The values in the table come from optB88-vdW calculations in VASP 6.6.1 and give the band gap and mean nearest-neighbour distance of 8 crystals of space group R-3m that contain aluminium.

```
crystal  band gap (eV)  mean nearest-neighbour distance (Å)
Al4C3             1.47                                1.972
GaAlN2            2.17                                2.066
HfAlC2            0.00                                2.233
AlSiS             1.07                                2.344
AlSiSe            1.25                                2.425
AlNi              0.00                                2.499
AlSiTe            0.99                                2.517
Li3Al2            0.00                                2.735
```

Where the mean nearest-neighbour distance is larger, the band gap is mostly smaller. Compared with HfAlC2, AlSiSe has a larger mean nearest-neighbour distance, 2.425 Å against 2.233 Å, but a band gap that is larger, 1.25 eV against 0.00 eV. Along AlSiS 1.07 eV, AlSiSe 1.25 eV, AlSiTe 0.99 eV, where one element moves down its group of the periodic table, the band gap goes up at some steps and down at others.